Calculated mean nearest-neighbour distance and band gap of single layers

The table below lists the mean nearest-neighbour distance and band gap of 9 single layers, as they were calculated with PBE in CP2K 2026.2.

```
crystal	mean nearest-neighbour distance (Å)	band gap (eV)
NbMoS4	2.4341	0.00
NbMo3Se2S6	2.4522	0.00
Re3Se2S4	2.4111	0.00
TiTaTe2S2	2.5705	0.00
ZrTiTe2Se2	2.6900	0.00
BiSb3Se6	2.8344	0.59
YGe2SbS5	2.6971	0.91
GeSnI4	3.0833	1.91
TeO2	1.9955	2.33
```

The values of the mean nearest-neighbour distance were scattered without a clear pattern when set against the band gap.